**Results for crystals of space group I-4m2 that contain nitrogen: Young's modulus and elastic constant C44**

The table below lists the Young's modulus and elastic constant C44 of 17 crystals of space group I-4m2 that contain nitrogen, all calculated with PET-MAD-S 1.6 in UPET 0.3.1.

\begin{tabular}{lrr}
\hline
crystal & Young's modulus (GPa) & C44 (GPa) \\
\hline
AlIn2Sb2N & 66.69 & 34 \\
AlGa2Sb2N & 64.74 & 35 \\
GaIn2As2N & 96.08 & 47 \\
CaMgHN & 130.66 & 62 \\
Nb4CN2 & 261.71 & 67 \\
Ga5AsN4 & 175.45 & 79 \\
ZrHf2TiN4 & 336.63 & 96 \\
GaIn2N3 & 180.17 & 100 \\
ZrHfTi2N4 & 351.94 & 105 \\
Zr2Hf2CN2 & 331.02 & 127 \\
Hf4CN2 & 350.85 & 132 \\
YSc2InN4 & 304.72 & 136 \\
Ti4CN2 & 346.83 & 137 \\
Al2GaN3 & 308.97 & 180 \\
AlB2PN2 & 382.12 & 190 \\
AlB2N3 & 548.73 & 249 \\
B3PN2 & 493.57 & 301 \\
\hline
\end{tabular}

If you sort the table by elastic constant C44, you will find that a higher elastic constant C44 generally means a higher Young's modulus. Look at Al2GaN3 and ZrHfTi2N4 to see that the rule is not strict: Al2GaN3 has a higher elastic constant C44 (180 GPa against 105 GPa), but a lower Young's modulus (308.97 GPa against 351.94 GPa). Averaged over the 3 crystals that contain boron, the Young's modulus is 474.81 GPa. For the remaining crystals the average is 236.18 GPa.

Whether all of these crystals can be made is not something these calculations can answer. Some of them exist only on paper.